Computed ionisation energy, electron affinity and minimum direct gap of selected films with (001) faces

The following table summarises ionisation energy, electron affinity and minimum direct gap for 8 films with (001) faces. The values were computed in GPAW at the PBE0@PBE level. Relaxation of the structures had been carried out beforehand with PBE.

```
crystal	crystal structure	film	ionisation energy (eV)	electron affinity (eV)	minimum direct gap (eV)
PbSe(001)	rock salt	12.4 Å	5.15	3.12	2.0
CdSe2(001)	Pa-3	10.1 Å	5.82	3.78	2.3
BiS2(001)	C2/m	22.0 Å	5.84	3.37	2.7
NaLuO2(001)	I4_1/amd	7.5 Å	6.16	1.05	5.1
SrI2(001)	Pnma	12.8 Å	7.91	2.86	5.1
SrMoO4(001)	I4_1/a	6.1 Å	8.70	2.31	6.4
ZrGeO4(001)	I4_1/a	5.3 Å	9.08	3.02	6.2
MgF2(001)	rutile	9.3 Å	10.28	1.27	9.0
```

The minimum direct gap is largest for MgF2(001), with 9.0 eV, and smallest for PbSe(001), with 2.0 eV. On the whole, the minimum direct gap is larger where the ionisation energy is higher, although the tendency is not strict. An exception is seen for ZrGeO4(001) and SrMoO4(001): ZrGeO4(001) has the higher ionisation energy of the two (9.08 eV against 8.70 eV), yet its minimum direct gap is smaller (6.2 eV against 6.4 eV).